# Calculated band gap, density and mean nearest-neighbour distance of crystals of four elements

We compute the band gap, density and mean nearest-neighbour distance of 9 crystals of four elements with PBEsol, using ABINIT, and collect the results in the table below. Unlike the other columns, the mean atomic mass is not a calculated result. It follows from the formula alone. The band gaps here follow PBEsol, which usually gives smaller values than measurement.

```
crystal      structure  band gap (eV)  density (g/cm³)  mean nearest-neighbour distance (Å)  mean atomic mass (u)
TiTaAlC         P6_3mc           0.00             8.05                                2.298                  67.0
Mg4AgAu3Sb4      P-43m           0.00             7.90                                2.779                 106.9
Ba2LaTaO6        Fm-3m           3.45             7.04                                2.242                  69.1
In3AgAs2Se2      P-4m2           0.00             5.67                                2.619                  95.0
K2CuBiI6         Fm-3m           0.18             4.70                                3.065                 111.2
Ba2ScNbS6        Fm-3m           0.00             4.30                                2.626                  60.5
Mg4SiSnO8        F-43m           3.12             4.23                                1.873                  26.6
Al2InAs2P         P3m1           0.86             4.09                                2.444                  58.3
K2PNO6              Pm           3.04             2.12                                1.627                  21.9
```

We split the table into the 3 crystals that contain oxygen and the others. Their mean band gap is 3.20 eV and 0.17 eV, respectively. A larger band gap mostly goes with a smaller mean nearest-neighbour distance in this set.

Compared with TiTaAlC, K2CuBiI6 has a larger band gap (0.18 eV against 0.00 eV), yet a larger mean nearest-neighbour distance (3.065 Å against 2.298 Å), contrary to the trend. Another exception involves K2PNO6 and Ba2LaTaO6. Here Ba2LaTaO6 shows the larger band gap, 3.45 eV against 3.04 eV, and nevertheless a larger mean nearest-neighbour distance, 2.242 Å against 1.627 Å for K2PNO6.